We run MACE-MPA-0 calculations in MACE on 10 crystals that contain oxygen and collect their density, mean nearest-neighbour distance and Debye temperature in the table below. We work out the mean atomic mass from the formula, so it isn't a result of the calculations.

```
crystal      structure  mean atomic mass (u)  density (g/cm³)  mean nearest-neighbour distance (Å)  elastic Debye temperature (K)
LaScB2O6           R-3                    30            4.155                                 1.57                         489.55
MnFeS2O8          C2/m                    25            3.281                                 1.59                         421.76
MgNb2O6           C2/m                    34            4.347                                 1.90                         446.57
Li3AlGaInO6         Cm                    27            4.697                                 2.01                         599.04
Ta2Zn2O7         Fd-3m                    55            7.277                                 2.04                         447.94
Hf2ZnHgO6           R3                    72            9.187                                 2.06                         253.53
Ca2Cr2O5        P4/mmm                    29            3.925                                 2.09                         507.60
Sr2AgIO6         Fm-3m                    51            5.695                                 2.16                         315.64
LuYO3               Cm                    62            7.597                                 2.21                         377.41
Sr6SnPbO2        Fm-3m                    88            5.291                                 2.80                         278.32
```

Debye temperature and mean atomic mass tend to pull in opposite directions here: a higher Debye temperature usually comes with a lower mean atomic mass. LaScB2O6 breaks this: its Debye temperature is 489.55 K against 421.76 K for MnFeS2O8, so it has the higher Debye temperature, yet its mean atomic mass of 30 u is higher than the 25 u of MnFeS2O8. Of all these crystals, Hf2ZnHgO6 shows the lowest Debye temperature at 253.53 K, while Li3AlGaInO6 reaches 599.04 K, the highest Debye temperature here.